For 7 crystals of three elements, the maximum atomic spin moments below were calculated with rev-vdW-DF2 using VASP. The formula, not the calculation, gives the mean atomic mass.

| crystal | structure | max. spin moment of an atom (μB) | mean atomic mass (u) |
|---|---|---|---|
| NiICl | R3m | 1.28 | 74 |
| VPtS4 | P2/m | 1.10 | 62 |
| CoIBr | R3m | 2.04 | 89 |
| MnSb2F12 | P-1 | 4.54 | 35 |
| CuPb3O4 | I4mm | 0.41 | 94 |
| ScFeO3 | P4mm | 3.66 | 30 |
| MnSeO4 | Pnma | 4.42 | 33 |

As a rule, the maximum atomic spin moment is smaller where the mean atomic mass is higher. CoIBr is an exception: its mean atomic mass is higher than that of VPtS4 (89 u against 62 u), yet its maximum atomic spin moment is larger (2.04 μB against 1.10 μB). Of these crystals, MnSb2F12 has the largest maximum atomic spin moment, at 4.54 μB, and CuPb3O4 the smallest maximum atomic spin moment, at 0.41 μB.